Films with (010) faces that contain antimony and their calculated electron affinity, band gap and ionisation energy

Using VASP with r2SCAN, the electron affinity, band gap and ionisation energy were calculated for 11 films with (010) faces that contain antimony, and the results are collected below. All calculations start from geometries previously relaxed with PBE.

```
crystal          crystal structure    film  electron affinity (eV)  band gap (eV)  ionisation energy (eV)
BiSb(010)                   P2_1/m  11.2 Å                     4.4           0.24                     4.6
GeSnSb2Te5(010)                 Cm   6.2 Å                     3.8           0.81                     4.6
Sn2Sb2Se5(010)                  Cm   8.9 Å                     4.6           0.22                     4.8
Al5GaSb6(010)                   Cm  13.2 Å                     4.1           0.95                     5.0
GaIn3Sb4(010)                   Cm   4.6 Å                     3.8           1.23                     5.0
MgSiSb2(010)                Pna2_1  13.5 Å                     4.1           0.97                     5.1
CuSbSe2(010)                  Pnma   8.1 Å                     4.5           0.57                     5.1
LiSbSe2(010)                    Cm  11.4 Å                     4.3           0.83                     5.1
AlGa2SbAs2(010)                 Cm   8.4 Å                     4.0           1.22                     5.2
Al5SbAs3P(010)                Imm2   4.1 Å                     3.6           1.65                     5.3
Al6SbAs4P(010)                  Cm  18.4 Å                     4.3           1.13                     5.4
```

Among the crystals listed, Sn2Sb2Se5(010) has the largest electron affinity (4.6 eV) and Al5SbAs3P(010) the smallest (3.6 eV). A larger electron affinity is, for the most part, accompanied by a smaller band gap. The tendency does not hold for Al6SbAs4P(010) and GeSnSb2Te5(010). Although Al6SbAs4P(010) has a larger electron affinity (4.3 eV, against 3.8 eV for GeSnSb2Te5(010)), its band gap of 1.13 eV is larger than the 0.81 eV of GeSnSb2Te5(010). A mean electron affinity of 4.5 eV is found for the 3 entries that contain selenium, as against 4.0 eV for the others.